The values of Fermi velocity and density of states near the Fermi level below were calculated, not measured. They cover 16 crystals with the rock-salt structure and were obtained with WC in FLEUR MaX-R8.1. The geometries used here were relaxed with PBEsol first. Unlike the other columns, the mean atomic mass follows from the formula and was not calculated.

```
crystal	mean atomic mass (u)	mean Fermi velocity (×10⁵ m/s)	DOS within 0.2 eV of the Fermi level (states/eV per atom)
FeO	36	3.1	0.64
CrC	32	2.8	1.09
YSe	84	8.5	0.49
InAs	95	8.5	0.57
PrAs	108	0.3	6.16
TaC	96	9.6	0.32
MnO	35	4.4	0.53
GdS	95	4.6	0.77
BeTe	68	6.9	0.30
ZrC	52	5.6	0.15
ZnSe	72	5.1	0.29
HfN	96	11.0	0.30
SmS	91	0.5	3.88
GaTe	99	11.9	0.38
NbC	52	8.2	0.36
VC	31	4.8	0.55
```

Crystals with a higher density of states near the Fermi level mostly have a lower Fermi velocity. One exception involves GaTe and ZrC. Of the two, GaTe has the higher density of states near the Fermi level, 0.38 states/eV per atom to 0.15 states/eV per atom. Its Fermi velocity, at 11.9 ×10⁵ m/s, is higher than the 5.6 ×10⁵ m/s of ZrC.